# Crystals that contain niobium and their shear modulus and Debye temperature

Below are shear modulus and Debye temperature of 7 crystals that contain niobium, calculated with MACE-MPA-0 using MACE 0.3.16.

| crystal | structure | shear modulus (GPa) | elastic Debye temperature (K) |
|---|---|---|---|
| ZrHfNbN3 | I4mm | 114.39 | 507.8 |
| Rb2TaNbO6 | Fm-3m | 112.96 | 571.5 |
| NbPt4MoSi6 | Pm | 85.01 | 383.8 |
| Ba2TaNbO6 | P4/mmm | 74.58 | 432.1 |
| TiNbAl2Co2Pt2 | Pmmm | 67.07 | 352.8 |
| LaNbS4 | C2/c | 21.60 | 263.7 |
| Li2TaNbO6 | Amm2 | 16.62 | 268.6 |

Of all entries, Rb2TaNbO6 has the highest Debye temperature (571.5 K) and LaNbS4 the lowest (263.7 K). On the whole, shear modulus follows Debye temperature: where the Debye temperature is higher, the shear modulus tends to be higher. The trend does not hold for Rb2TaNbO6 and ZrHfNbN3. Although the Debye temperature of Rb2TaNbO6 is higher (571.5 K versus 507.8 K), its shear modulus is lower (112.96 GPa versus 114.39 GPa).